**Volume per atom and formation energy for crystals of space group C222**

The table lists volume per atom and formation energy for 14 crystals of space group C222, calculated with r2SCAN in GPAW 26.7.0. The mean atomic mass is not a calculated result. It follows from the formula.

```
crystal       volume per atom (Å³)  formation energy (eV/atom)  mean atomic mass (u)
AgAuSn8                       25.6                        0.09                 125.5
In8CuAg3                      21.5                       -0.04                 108.8
Ti2NbAl6                      16.7                       -0.15                  38.9
PdPtSn8                       24.0                       -0.17                 125.1
Ti2TaVSi4Ge4                  14.6                       -0.36                  60.9
Ti2VMoSi8                     13.5                       -0.47                  38.9
HfTi2VSi8                     14.2                       -0.47                  45.8
Ti2NbVSi8                     13.8                       -0.50                  38.7
In4Cu2AsPSe4                  25.4                       -0.50                  84.0
Al6SbAs4P                     23.5                       -0.57                  51.2
ZrTi3Se8                      24.0                       -1.18                  72.2
ZrTi3S8                       21.1                       -1.45                  40.9
ZrHfTi2S8                     22.1                       -1.52                  51.8
ZrTi3O8                       12.2                       -3.39                  30.2
```

Crystals with a larger volume per atom mostly have a higher mean atomic mass as well. Ti2NbAl6 and HfTi2VSi8 depart from this. The volume per atom of Ti2NbAl6 is larger (16.7 Å³ against 14.2 Å³), but its mean atomic mass is lower (38.9 u against 45.8 u). Similar volume per atom, different mean atomic mass: AgAuSn8 (25.6 Å³, 125.5 u) and In4Cu2AsPSe4 (25.4 Å³, 84.0 u).